Surface energy and minimum direct gap of films that contain zirconium

The values of surface energy and minimum direct gap in this table are calculated, not measured. They come from PBE runs in GPAW for 7 films that contain zirconium.

| crystal | crystal structure | film | surface energy (J/m²) | minimum direct gap (eV) |
|---|---|---|---|---|
| ZrTiO4(100) | Pmn2_1 | 3.9 Å | 0.377 | 4.15 |
| ZrTiPb2O6(010) | Amm2 | 12.0 Å | 0.629 | 2.52 |
| ZrHfO4(010) | Pmmn | 3.6 Å | 0.813 | 3.75 |
| Zr3HfO8(010) | Immm | 10.4 Å | 1.033 | 2.67 |
| ZrSO(001) | P2_13 | 5.7 Å | 1.072 | 2.48 |
| ZrSiC2(11-20) | P6_3mc | 8.3 Å | 1.073 | 1.02 |
| ZrSiO4(110) | I4_1/amd | 7.1 Å | 1.089 | 4.21 |

The highest surface energy here is 1.089 J/m², for ZrSiO4(110). The lowest is 0.377 J/m², for ZrTiO4(100). No clear link between surface energy and minimum direct gap appears here. ZrSO(001) and ZrSiO4(110) match closely in surface energy (1.072 J/m², 1.089 J/m²). Their minimum direct gap values of 2.48 eV and 4.21 eV do not.